## Table of transverse speed of sound, mean nearest-neighbour distance, elastic constant C44 and minimum direct gap for crystals that contain lithium

The table below gives the transverse speed of sound, mean nearest-neighbour distance, elastic constant C44 and minimum direct gap of 12 crystals that contain lithium, all calculated with PBEsol in VASP.

<table>
<tr><th>crystal</th><th>structure</th><th>transverse speed of sound (km/s)</th><th>mean nearest-neighbour distance (Å)</th><th>C44 (GPa)</th><th>minimum direct gap (eV)</th></tr>
<tr><td>LiBF4</td><td>P-43m</td><td>2.52</td><td>1.5040</td><td>13.7</td><td>9.10</td></tr>
<tr><td>LiPN2</td><td>I-42d</td><td>5.79</td><td>1.7527</td><td>153.9</td><td>4.50</td></tr>
<tr><td>Li3NbO4</td><td>I-42m</td><td>3.11</td><td>1.8990</td><td>46.9</td><td>5.31</td></tr>
<tr><td>LiBS2</td><td>I-42d</td><td>3.99</td><td>2.0487</td><td>57.9</td><td>2.21</td></tr>
<tr><td>LiTaO3</td><td>P4/mbm</td><td>3.93</td><td>2.0507</td><td>70.7</td><td>2.67</td></tr>
<tr><td>Li4BrN</td><td>R-3m</td><td>3.36</td><td>2.0994</td><td>26.9</td><td>1.87</td></tr>
<tr><td>LiSiBSe4</td><td>I-4</td><td>2.18</td><td>2.1671</td><td>29.5</td><td>2.56</td></tr>
<tr><td>LiGaS2</td><td>R-3m</td><td>3.43</td><td>2.4916</td><td>33.5</td><td>1.53</td></tr>
<tr><td>LiIn3As2Se2</td><td>P-4m2</td><td>1.94</td><td>2.5854</td><td>23.2</td><td>0.30</td></tr>
<tr><td>LiIn3Sb2Te2</td><td>P-4m2</td><td>1.66</td><td>2.7751</td><td>16.4</td><td>0.18</td></tr>
<tr><td>BaCaLi2As2</td><td>P-3m1</td><td>2.83</td><td>2.8071</td><td>35.2</td><td>0.85</td></tr>
<tr><td>CsLiS</td><td>P4/nmm</td><td>2.00</td><td>2.8267</td><td>14.8</td><td>2.48</td></tr>
</table>

The elastic constant C44 ranges from 13.7 GPa for LiBF4 to 153.9 GPa for LiPN2. On the whole, the elastic constant C44 is higher where the transverse speed of sound is higher. Compared with LiIn3As2Se2, LiBF4 has the higher transverse speed of sound (2.52 km/s against 1.94 km/s) and yet the lower elastic constant C44 (13.7 GPa against 23.2 GPa).